For 8 films with (010) faces, the electron affinity, band gap and mean nearest-neighbour distance were calculated with r2SCAN+D3(BJ)-ATM using the unnamed plane-wave code, and the table gives the results.

| crystal | crystal structure | film | electron affinity (eV) | band gap (eV) | mean nearest-neighbour distance (Å) |
|---|---|---|---|---|---|
| SiGeO4(010) | P2_1/c | 6.6 Å | 5.1 | 3.85 | 1.7520 |
| HfSiO4(010) | Cmmm | 9.8 Å | 5.4 | 1.60 | 1.8467 |
| Ga2O3(010) | Pbcn | 7.5 Å | 5.3 | 1.56 | 1.8951 |
| BaZnF4(010) | Cmc2_1 | 7.3 Å | 2.2 | 5.40 | 2.0943 |
| AlGa3As2P2(010) | Cm | 7.9 Å | 4.1 | 1.43 | 2.3545 |
| SrCaZn4P4(010) | C2/m | 8.0 Å | 2.6 | 1.60 | 2.4796 |
| Nb2Se3(010) | P2_1/m | 5.2 Å | 4.5 | 0.36 | 2.5215 |
| ZnHg2Te3(010) | – | 13 Å, Te at the surface | 4.1 | 0.95 | 2.6793 |

In most pairs, the crystal with the larger band gap has the smaller mean nearest-neighbour distance. Compare BaZnF4(010) with HfSiO4(010): the band gap is 5.40 eV against 1.60 eV, while the mean nearest-neighbour distance is 2.0943 Å against 1.8467 Å, so BaZnF4(010) has the larger mean nearest-neighbour distance despite the larger band gap. The band gap ranges from 0.36 eV for Nb2Se3(010) to 5.40 eV for BaZnF4(010).